Results: maximum gap near the Fermi level and defect formation energy for point defects in crystals that contain yttrium

I ran PBEsol calculations in Quantum ESPRESSO 7.5 for 14 point defects in crystals that contain yttrium and collected their maximum gap near the Fermi level and defect formation energy in the table below.

| crystal | crystal structure | defect | max. gap near the Fermi level (eV) | defect formation energy (eV) |
|---|---|---|---|---|
| LaYTa2O8 | C2 | Y-on-Ta antisite (site 1 of 2), cell of 24 atoms | 4.0 | 4.0 |
| YScO3 | C2/m | Y-on-Sc antisite, cell of 30 atoms | 3.9 | 0.1 |
| LaYO3 | C2/m | Y-on-La antisite, cell of 30 atoms | 3.8 | -0.4 |
| Y2TaNbO8 | C2 | Y vacancy (site 1 of 2), cell of 23 atoms | 3.5 | 15.0 |
| CsYO2 | P6_3/mmc | Li interstitial, cell of 33 atoms | 3.0 | 1.3 |
| La4Y2O9 | C2/m | O vacancy (site 5 of 5), cell of 29 atoms | 2.7 | 6.0 |
| YNbGe2O8 | I-4 | O interstitial, cell of 25 atoms | 2.6 | 1.6 |
| YTaO4 | P2/c | Ta interstitial, cell of 25 atoms | 2.5 | 4.4 |
| YAuO2 | P6_3/mmc | O vacancy, cell of 31 atoms | 2.3 | 3.8 |
| LaYCl6 | P-6 | H interstitial, cell of 25 atoms | 2.2 | 2.6 |
| Y4AlInN6 | P3m1 | In-on-Y antisite (site 4 of 4), cell of 36 atoms | 1.1 | 3.9 |
| YScInN3 | Imm2 | Sc-on-In antisite, cell of 30 atoms | 1.0 | -4.4 |
| Y2Sc2InN5 | C2/m | Y-on-Sc antisite, cell of 30 atoms | 0.7 | 0.4 |
| Y2ScAlN4 | P2/m | Al-on-Y antisite (site 2 of 2), cell of 32 atoms | 0.4 | 1.7 |

There is no clear tendency linking maximum gap near the Fermi level and defect formation energy among these entries. Among the entries, 4 crystals contain nitrogen. Their mean maximum gap near the Fermi level is 0.8 eV, while the others average 3.0 eV. The defects are neutral, and their energies are for atoms exchanged with the pure elements.